## Results for crystals of space group R-3m that contain nitrogen: mean nearest-neighbour distance and formation energy

For 11 crystals of space group R-3m that contain nitrogen, the mean nearest-neighbour distance and formation energy were calculated with r2SCAN, using VASP, and are collected in the following table.

| crystal | mean nearest-neighbour distance (Å) | formation energy (eV/atom) |
|---|---|---|
| CaHfN2 | 2.293 | -1.888 |
| GaAlN2 | 2.052 | -0.842 |
| ZnSiN2 | 1.986 | -0.513 |
| Y3AlN4 | 2.334 | -1.714 |
| Y6ScAlN8 | 2.363 | -1.873 |
| Zr3Hf2CN4 | 2.285 | -1.855 |
| Sc2AlIn2N5 | 2.227 | -1.077 |
| TaAuN2 | 2.074 | -0.624 |
| YSc2InN4 | 2.302 | -1.559 |
| ScInN2 | 2.278 | -1.056 |
| GaInN2 | 2.194 | -0.020 |

The formation energy and the mean nearest-neighbour distance broadly run in opposite directions: the crystals with a higher formation energy mostly have a smaller mean nearest-neighbour distance. An exception is seen with Y3AlN4 and CaHfN2: Y3AlN4 has the higher formation energy (-1.714 eV/atom against -1.888 eV/atom), yet its mean nearest-neighbour distance (2.334 Å) is larger than that of CaHfN2 (2.293 Å). The largest mean nearest-neighbour distance in the table is found for Y6ScAlN8 (2.363 Å), and the smallest for ZnSiN2 (1.986 Å).